Calculated minimum direct gaps of crystals of space group Fm-3m

The following table holds results for 14 crystals of space group Fm-3m, namely their minimum direct gaps. These were computed with WC in FLEUR. Before these calculations, the structures had been relaxed with a different method, r2SCAN. No calculation is involved in the mean atomic mass, which is obtained from the formula.

| crystal | mean atomic mass (u) | minimum direct gap (eV) |
|---|---|---|
| TiGe2SnO6 | 41 | 1.816 |
| Ba2ZrSnO6 | 58 | 4.092 |
| Sr2TiSnO6 | 44 | 3.132 |
| Sr2AlSbO6 | 42 | 2.279 |
| Mg2ZrSnO6 | 35 | 0.982 |
| Sr2ZrHfO6 | 54 | 3.480 |
| Ba2MgWO6 | 58 | 2.937 |
| Sr2YSbO6 | 48 | 3.715 |
| Ba2ZrPbO6 | 67 | 2.298 |
| ZrTiPb2O6 | 65 | 2.429 |
| Ba2ZrGeO6 | 53 | 3.876 |
| Ca2ZrHfO6 | 45 | 3.454 |
| Cs2PtI6 | 136 | 0.553 |
| Tl3BiCl6 | 103 | 1.777 |

There is no clear connection here between the minimum direct gap and the mean atomic mass. Not every crystal considered here is necessarily one that can be made, and calculations like these do not settle the question. Some exist only on paper.